### Crystals of three elements: mean nearest-neighbour distance and density

The table lists the mean nearest-neighbour distance and density of 13 crystals of three elements, as calculated with PBEsol in VASP. Mean atomic masses are obtained from the formulas alone and were not calculated.

| crystal | structure | mean atomic mass (u) | mean nearest-neighbour distance (Å) | density (g/cm³) |
|---|---|---|---|---|
| Si12GeSn | R3m | 37.74 | 2.3676 | 2.97 |
| LaMn2Ni3 | P6/mmm | 70.81 | 2.5302 | 8.02 |
| Cu3AsSe4 | Pmm2 | 72.68 | 2.3728 | 5.69 |
| Hg5Te4Se | I-4m2 | 159.23 | 2.7795 | 7.91 |
| TiSi5N8 | F-43m | 21.45 | 1.8496 | 4.07 |
| Na3CoF6 | Fm-3m | 24.19 | 2.1175 | 3.03 |
| Mo2GeC | P-4m2 | 69.14 | 2.1158 | 7.37 |
| CaMo2As2 | I4/mmm | 76.36 | 2.6965 | 6.50 |
| SnBi2Se4 | Fmmm | 121.79 | 2.8992 | 7.15 |
| Ga3TlS4 | I422 | 67.72 | 2.4819 | 5.23 |
| CdPbTe2 | Imma | 143.70 | 3.0652 | 7.91 |
| Co8BN | P-42m | 49.63 | 1.7772 | 8.05 |
| Co4BC | Fdd2 | 43.09 | 1.8799 | 7.99 |

Crystals with a larger mean nearest-neighbour distance tend to have a higher mean atomic mass as well. This tendency is not followed by Na3CoF6 and Co8BN. Although Na3CoF6 has the larger mean nearest-neighbour distance (2.1175 Å against 1.7772 Å), its mean atomic mass is lower (24.19 u against 49.63 u). Also inconsistent with the tendency are the values for Si12GeSn and Mo2GeC. The mean atomic mass of Si12GeSn is lower (37.74 u against 69.14 u), even though Si12GeSn has the larger mean nearest-neighbour distance (2.3676 Å against 2.1158 Å).